For 9 crystals with the wurtzite structure, the lattice parameter a and minimum direct gap given below were calculated with AM05 using ABINIT. Unlike the other columns, the mean atomic mass comes directly from the formula, not from the calculations.

```
crystal	a (Å)	mean atomic mass (u)	minimum direct gap (eV)
ZnTe	4.2962	96.5	1.30
MgTe	4.5790	76.0	2.46
SiSn	4.2308	73.4	0.15
CdS	4.1383	72.2	1.17
BeTe	3.9597	68.3	2.79
BeSe	3.6221	44.0	4.00
BeS	3.4169	20.5	5.07
BeO	2.6943	12.5	7.61
BN	2.5403	12.4	8.27
```

Among these crystals, BN has the smallest lattice parameter a, 2.5403 Å, while that of MgTe is largest, 4.5790 Å. Comparing any two crystals, the one with the higher mean atomic mass usually has the larger lattice parameter a too. For ZnTe and MgTe, the mean atomic mass is 96.5 u and 76.0 u, and the lattice parameter a is 4.2962 Å and 4.5790 Å. Here the crystal with the higher mean atomic mass has the smaller lattice parameter a, against the tendency.